**The minimum direct gaps of crystals that contain nitrogen**

For 13 crystals that contain nitrogen, the minimum direct gaps were calculated with HSE06@PBE, using GPAW. The table collects the results. The structures used here come from an earlier relaxation with PBEsol. Unlike the other columns, the mean atomic mass comes from the chemical formula, not from the calculations.

```
crystal     structure  mean atomic mass (u)  minimum direct gap (eV)
RbCSN            Pbcm                 35.89                      5.3
Mg2SiGeN4         I-4                 25.67                      4.9
P3N5             Imm2                 20.37                      4.8
GaAlN2         Pmn2_1                 31.18                      4.3
Al3Ga5N8           P1                 33.85                      4.0
Al3Ga5N8         P3m1                 33.85                      3.8
Ca2NCl          P-3m1                 32.40                      3.6
YAl4InN6           Cm                 32.97                      3.4
YAlGa2N4        P-42m                 38.92                      3.4
Si2GeSn3N8       Imm2                 42.64                      2.1
YGa3In2N6        P3m1                 50.98                      1.6
AlIn2N3         I-4m2                 49.77                      1.5
Ga3In5N8         Cmm2                 55.96                      1.1
```

The mean atomic mass and the minimum direct gap tend to move in opposite directions: a higher mean atomic mass usually comes with a smaller minimum direct gap. RbCSN and Ca2NCl go against the tendency. With 35.89 u against 32.40 u, the mean atomic mass of RbCSN is higher, while its minimum direct gap, 5.3 eV, is larger than that of Ca2NCl, 3.6 eV. The 4 crystals that contain indium have a mean minimum direct gap of 1.9 eV, the others one of 4.0 eV.